### Ionisation energy and band gap of sheets that contain oxygen

Using GPAW with HSE06@PBE, the ionisation energy and band gap were calculated for 13 sheets that contain oxygen. The table shows the results. The crystal structures were relaxed beforehand with PBE+D3(BJ), a different method from the one used for these values.

```
crystal,form,ionisation energy (eV),band gap (eV)
NbIBrO,single layer,5.827,1.640
LaBiS2O,single layer,5.407,1.280
AgNO2,2 layers,7.551,2.647
Ge2CO2,5 layers,8.460,2.797
Si2CO2,3 layers,7.937,3.953
TeO2,single layer,6.739,3.654
AsPO4,2 layers,10.037,5.930
SnO2,single layer,9.698,4.171
SnO,4 layers,5.518,2.315
HfO2,single layer,9.136,6.723
CaH2O2,4 layers,6.199,5.333
PtO2,2 layers,8.124,3.042
BiClO,single layer,8.171,3.783
```

For the band gap, the extremes are HfO2 at 6.723 eV and LaBiS2O at 1.280 eV. A higher ionisation energy mostly goes with a larger band gap in this table. Against this tendency, Ge2CO2 has a higher ionisation energy than CaH2O2 (8.460 eV against 6.199 eV) and still a smaller band gap (2.797 eV against 5.333 eV).